# Results for films with (100) faces that contain oxygen: electron affinity and ionisation energy

The table gives electron affinity and ionisation energy of 10 films with (100) faces that contain oxygen. These are calculated values, obtained with RPBE in VASP. All geometries come from a prior relaxation with PBEsol.

```
crystal         crystal structure    film  electron affinity (eV)  ionisation energy (eV)
YScO3(100)                   C2/m  11.6 Å                   1.948                   5.761
Sr2HfTiO6(100)               I4/m  11.2 Å                   2.948                   6.031
Nb2O5(100)                   Pmmn   9.5 Å                   4.082                   6.147
GaInO3(100)                  C2/m  12.7 Å                   4.541                   6.514
HfO2(100)                  Pca2_1   7.8 Å                   2.898                   7.066
ZrO2(100)                  Pca2_1   5.3 Å                   3.288                   7.165
ZrSiO4(100)                 I-4m2   3.7 Å                   3.321                   7.177
TiO2(100)                P4_2/mnm  11.5 Å                   5.398                   7.487
NbGaO4(100)                  C2/m  17.9 Å                   4.183                   7.535
GeO2(100)                P4_2/mnm  11.1 Å                   6.151                   8.266
```

GeO2(100) has the highest ionisation energy in the table, at 8.266 eV. YScO3(100) has the lowest, at 5.761 eV. The trend is positive. Crystals whose ionisation energy is higher usually show a larger electron affinity. The trend fails for ZrSiO4(100) and GaInO3(100). Of the two, ZrSiO4(100) has the higher ionisation energy, at 7.177 eV against 6.514 eV. Yet its electron affinity of 3.321 eV is smaller than the 4.541 eV of GaInO3(100). Compare also HfO2(100) with Nb2O5(100). The ionisation energy is higher for HfO2(100) (7.066 eV) than for Nb2O5(100) (6.147 eV). The electron affinity does not follow. It is smaller for HfO2(100) (2.898 eV) than for Nb2O5(100) (4.082 eV).